Using SIESTA 5.4.2 at the vdW-DF-C09 level, we calculated the minimum direct gap, electron affinity and ionisation energy of 7 sheets that contain selenium. The table summarizes the results. The crystal structures were relaxed beforehand with PBE+D3(BJ).

```
crystal          form  minimum direct gap (eV)  electron affinity (eV)  ionisation energy (eV)
Mo2SeS3  single layer                      1.7                    4.22                     5.9
WMoSe4   single layer                      1.6                    3.82                     5.4
MoSe2        4 layers                      1.5                    4.15                     5.0
Ga2SeS       4 layers                      1.5                    4.01                     5.5
In2SeS       2 layers                      1.3                    4.53                     5.8
GaInSe2      2 layers                      1.1                    4.70                     5.8
HfSnSe4  single layer                      1.1                    5.29                     5.9
```

At the extremes of electron affinity lie HfSnSe4, with 5.29 eV, and WMoSe4, with 3.82 eV. In most cases, the electron affinity is smaller where the minimum direct gap is larger.

Mo2SeS3 departs from this trend: its minimum direct gap of 1.7 eV exceeds the 1.5 eV of Ga2SeS, yet its electron affinity of 4.22 eV is larger than the 4.01 eV of Ga2SeS. A mean electron affinity of 4.06 eV is found for the 3 crystals that contain molybdenum, against 4.63 eV for all others.